Table of band gaps for crystals that contain hafnium

The band gaps in this table come from DD-RSH-CAM calculations in VASP 6.6.1 and cover 11 crystals that contain hafnium. All structures come from an earlier relaxation with r2SCAN. Mean atomic masses are not from the calculations but from the formulas.

```
crystal	structure	band gap (eV)	mean atomic mass (u)
HfIrSb	half-Heusler	1.61	164.16
HfSe2	P2_1/c	1.20	112.14
HfS2	P2_1/c	1.72	80.87
HfO2	P2_1/c	6.77	70.16
HfO2	Pbcn	7.62	70.16
HfZnN2	I4_1/amd	2.16	67.97
MgHfN2	I4_1/amd	1.90	57.70
BaHfAs2O8	P-3m1	7.88	49.47
Zr3HfO8	I-42m	6.76	48.35
Li2HfN2	P-3m1	3.20	44.08
BaHfP2O8	P-3m1	8.50	42.15
```

As a rule, the higher the mean atomic mass, the smaller the band gap, although the trend is not strict. One case against the trend: for HfO2 (Pbcn) the mean atomic mass is 70.16 u and the band gap is 7.62 eV, for Li2HfN2 the mean atomic mass is 44.08 u and the band gap is 3.20 eV. The higher mean atomic mass here comes with the larger band gap. Down the group, the band gap falls each time: HfO2 (P2_1/c) 6.77 eV, HfS2 1.72 eV, HfSe2 1.20 eV.